## Distance to the site's neighbours and change in volume per atom across point defects in crystals that contain magnesium, as calculated

The distance to the site's neighbours and change in volume per atom shown for these 11 point defects in crystals that contain magnesium are calculated values, obtained with PBE in VASP.

| crystal | crystal structure | defect | mean distance to neighbours (Å) | change in volume (%) |
|---|---|---|---|---|
| MgTe | wurtzite | 12.5% P, −0.75% biaxial strain in the (0001) plane | 2.53 | -2.48 |
| MgHg2Te2Se | P3m1 | 12.5% Ag | 2.71 | -1.51 |
| La2Mg17 | P6_3/mmc | Zn-doped, cell of 38 atoms | 3.18 | -1.17 |
| Y2MgGe2 | P4/mbm | Lu-doped, cell of 30 atoms | 3.36 | -0.46 |
| MgZn2CdO4 | Pm | Ag-doped, cell of 32 atoms | 2.23 | -0.41 |
| MgIn3 | Cu3Au type | Li-doped, cell of 32 atoms | 3.27 | -0.38 |
| MgAl | R-3m | Ge-doped, cell of 32 atoms | 3.04 | 0.03 |
| MgZnW2O8 | P2 | Ta-doped, cell of 24 atoms | 2.02 | 0.91 |
| MgCd2Se3 | P3m1 | Cl-doped, cell of 36 atoms | 2.85 | 1.29 |
| Mg2SnS4 | Pnma | Na-doped, cell of 28 atoms | 2.82 | 1.69 |
| CaMg7Si4 | P-43m | Bi-doped, cell of 24 atoms | 2.88 | 2.51 |

No other crystal in the table reaches the change in volume per atom of Bi-doped CaMg7Si4, 2.51 %, and none falls below that of MgTe with 12.5% P, -2.48 %. As far as this table goes, change in volume per atom and distance to the site's neighbours appear unrelated.